## Computed density, minimum direct gap and mean nearest-neighbour distance for crystals that contain aluminium

All entries in the table come from vdW-DF calculations in SIESTA 5.4.2 and give the density, minimum direct gap and mean nearest-neighbour distance of 14 crystals that contain aluminium.

```
crystal,structure,density (g/cm³),minimum direct gap (eV),mean nearest-neighbour distance (Å)
AlB5N6,Amm2,2.185,3.2,1.49
AlBN2,Cmm2,2.208,2.7,1.55
AlBN2,P-3m1,2.115,2.1,1.67
Al2O3,C2/m,3.436,4.9,1.81
Al2O3,R-3,3.600,5.7,1.87
Al2O3,R-3c,3.781,5.9,1.88
Al2O3,R3m,3.558,4.2,1.90
Al3GaO6,R3,4.382,4.3,1.90
NbAlO4,P-4m2,4.882,2.0,1.92
Al3InO6,R3,4.827,3.4,1.93
GaAlN2,P-4m2,4.486,2.7,1.94
Al4C3,R-3m,2.854,2.2,1.99
LaAlO3,I4/mcm,6.170,3.8,2.07
Sc3AlGaN5,Cm,4.561,1.6,2.16
```

The highest density in the table belongs to LaAlO3 (6.170 g/cm³), the lowest density to AlBN2 (P-3m1) (2.115 g/cm³). Across the table, a higher density and a larger mean nearest-neighbour distance generally occur together. Exceptions exist. One is Al3GaO6, whose density of 4.382 g/cm³ is higher than the 2.854 g/cm³ of Al4C3, while its mean nearest-neighbour distance of 1.90 Å is smaller than the 1.99 Å of Al4C3. The mean density is 2.169 g/cm³ among the 3 crystals that contain boron and 4.231 g/cm³ among the rest.